**Mean nearest-neighbour distance, net spin moment per atom and degree of spin polarisation near the Fermi level of crystals with the Heusler structure**

For 11 crystals with the Heusler structure we calculated the mean nearest-neighbour distance, net spin moment per atom and degree of spin polarisation near the Fermi level with TPSS, running VASP, and the results are summarised below.

```
crystal  mean nearest-neighbour distance (Å)  net moment per atom (μB)  degree of spin polarisation (%)
MnRh2Sn                                2.703                      1.21                            23.05
MnAlNi2                                2.485                      1.04                            36.36
MnGaPt2                                2.674                      1.04                            17.39
MnGaPd2                                2.659                      1.03                            20.47
MnGaNi2                                2.485                      1.02                            34.63
MnGaCo2                                2.449                      1.02                            71.62
MnNi2Sn                                2.592                      1.01                            26.05
MnAlCo2                                2.445                      1.00                            83.89
MnAlCu2                                2.543                      0.88                             0.93
HfVFe2                                 2.590                      0.26                            62.38
VBeFe2                                 2.362                      0.22                            72.77
```

The degree of spin polarisation near the Fermi level generally runs against the mean nearest-neighbour distance: where one is larger, the other is usually lower. Compare MnRh2Sn and MnAlCu2: 2.703 Å against 2.543 Å for the mean nearest-neighbour distance, but 23.05 % against 0.93 % for the degree of spin polarisation near the Fermi level, so the degree of spin polarisation near the Fermi level of MnRh2Sn is higher despite its larger mean nearest-neighbour distance. MnNi2Sn and HfVFe2 are close in mean nearest-neighbour distance, 2.592 Å against 2.590 Å, but not in degree of spin polarisation near the Fermi level, 26.05 % against 62.38 %.